Here are 7 films that contain lithium with their ionisation energy and band gap. None of these numbers were measured. They come from revTPSS calculations run in VASP 6.6.1. A separate method, PBE, was used earlier to relax the crystal structures.

```
crystal         crystal structure    film  ionisation energy (eV)  band gap (eV)
BaLiBi(10-10)               P-62m   7.3 Å                    2.71            0.5
LiCoO2(11-20)              P6_3mc   5.7 Å                    4.68            0.2
LiInTe2(110)                I-42d  13.8 Å                    5.69            1.8
LiNO2(110)                   Imm2  13.9 Å                    6.32            2.3
LiAlO2(001)              P4_12_12   9.4 Å                    6.32            3.9
Li4SeS(11-20)                R-3m   8.3 Å                    5.32            3.6
Li2SnN2(10-11)              P-3m1   5.1 Å                    3.75            1.1
```

The 3 crystals that contain oxygen have a mean ionisation energy of 5.77 eV. The others average 4.37 eV. The band gap and the ionisation energy tend to rise together. Where the band gap is larger, the ionisation energy is usually higher too. BaLiBi(10-10) and LiCoO2(11-20) go against the trend. The band gap is 0.5 eV for BaLiBi(10-10) and 0.2 eV for LiCoO2(11-20). But the ionisation energy is 2.71 eV for BaLiBi(10-10) and 4.68 eV for LiCoO2(11-20), so it is lower for BaLiBi(10-10).